### Band gap, effective hole mass and effective electron mass of crystals of four elements: calculated values

I ran LDA+SOC calculations in GPAW for 6 crystals of four elements, and the table gives their band gap, effective hole mass and effective electron mass. Before these calculations, I relaxed the crystal structures with r2SCAN. Mean atomic masses are taken from the formulas and are not calculated results.

| crystal | mean atomic mass (u) | band gap (eV) | hole mass (mₑ) | electron mass (mₑ) |
|---|---|---|---|---|
| AlInAsP (P3m1) | 62 | 0.5 | 0.133 | 0.07 |
| CsKGe2I6 (R3m) | 108 | 0.8 | 0.203 | 0.25 |
| AlGa5As4P2 (Pmm2) | 61 | 0.8 | 0.139 | 0.06 |
| Al2Cu2TeS3 (C2) | 51 | 1.1 | 0.412 | 0.20 |
| Na3BSe2S (Cc) | 39 | 2.1 | 1.717 | 1.23 |
| Na3BSeS2 (C2/c) | 32 | 2.2 | 1.644 | 1.14 |

Of the crystals in the table, Na3BSe2S has the largest effective hole mass, at 1.717 mₑ, and AlInAsP has the smallest effective hole mass, at 0.133 mₑ. The band gap and the effective hole mass tend to move together in this set: crystals with a larger band gap usually have a larger effective hole mass. The tendency does not hold for Na3BSeS2 and Na3BSe2S. With 2.2 eV against 2.1 eV, Na3BSeS2 has the larger band gap, but its effective hole mass, 1.644 mₑ, is smaller than that of Na3BSe2S, 1.717 mₑ. Crystals that contain sulfur (3 of them) average 1.258 mₑ in effective hole mass, while the others average 0.158 mₑ.